The elastic constant C12, elastic constant C13, elastic constant C11 and isotopically pure lattice thermal conductivity at 300 K of crystals that contain zinc

Here are the elastic constant C12, elastic constant C13, elastic constant C11 and isotopically pure lattice thermal conductivity at 300 K I calculated for 10 crystals that contain zinc, using PBEsol as implemented in the unnamed plane-wave code.

```
crystal	C12 (GPa)	C13 (GPa)	C11 (GPa)	lattice thermal conductivity at 300 K, single isotopes (W/(m K))
Mg3ZnSi2O8 (R-3m)	121.55	106.0	334	14
Mg3ZnGe2O8 (R-3m)	114.83	100.0	303	17
MgZnO2 (P-4m2)	69.61	117.6	213	43
Cu2ZnSnS4 (I-42m)	68.75	66.8	104	14
Zn5Te2Se2S (R3m)	39.77	35.1	101	9
Zn5Te2Se3 (R3m)	39.14	34.1	99	10
Zn3Te2S (P3m1)	37.40	33.5	95	8
ZnCdSe2 (P3m1)	44.02	38.4	81	4
ZnCd4Te3Se2 (R3m)	34.69	31.7	71	4
ZnCd3Te2Se2 (P3m1)	38.73	32.5	70	5
```

The elastic constant C11 and the isotopically pure lattice thermal conductivity at 300 K broadly go together here, so that a higher elastic constant C11 usually comes with a higher isotopically pure lattice thermal conductivity at 300 K. Mg3ZnSi2O8 and MgZnO2 go against the trend. With an elastic constant C11 of 334 GPa, Mg3ZnSi2O8 lies above MgZnO2 at 213 GPa, while its isotopically pure lattice thermal conductivity at 300 K is lower, at 14 W/(m K) against 43 W/(m K).

Mg3ZnSi2O8 comes out with the highest elastic constant C11 in the table (334 GPa), and ZnCd3Te2Se2 with the lowest elastic constant C11 (70 GPa). If you separate out the 3 crystals that contain oxygen, their mean elastic constant C11 is 283 GPa, against 89 GPa for the remaining ones.